# Net spin moment per atom and density of states near the Fermi level across films with (001) faces

Values for net spin moment per atom and density of states near the Fermi level of 10 films with (001) faces come from LDA calculations run in FLEUR. Relaxation was done separately, with PBEsol.

```
crystal        crystal structure                    film  net moment per atom (μB)  DOS within 0.2 eV of the Fermi level (states/eV per atom)
PrN(001)               rock salt                   5.0 Å                     0.947                                                      5.195
Co(001)                      fcc                  15.6 Å                     1.597                                                      1.254
MnAlGe(001)               P4/nmm                  11.7 Å                     0.634                                                      0.712
Ga2Fe5B3(001)                  –  7 Å, Ga at the surface                     0.548                                                      0.750
Co5Ni(001)                  P2/m                  12.0 Å                     1.439                                                      1.169
Fe3Ni2(001)                 Immm                   6.6 Å                     1.793                                                      1.186
SmS(001)               rock salt                   5.7 Å                     2.970                                                      4.920
FeCo2(001)                I4/mmm                  10.6 Å                     1.849                                                      1.565
FeB(001)                       –   7 Å, B at the surface                     0.630                                                      0.828
Fe3Co2(001)               I4/mmm                   7.0 Å                     2.386                                                      1.444
```

The largest net spin moment per atom belongs to SmS(001) (2.970 μB) and the smallest to Ga2Fe5B3(001) (0.548 μB). Where the net spin moment per atom is larger, the density of states near the Fermi level is mostly higher as well. Fe3Ni2(001) breaks the pattern relative to PrN(001), with a larger net spin moment per atom (1.793 μB vs 0.947 μB) but a lower density of states near the Fermi level (1.186 states/eV per atom vs 5.195 states/eV per atom).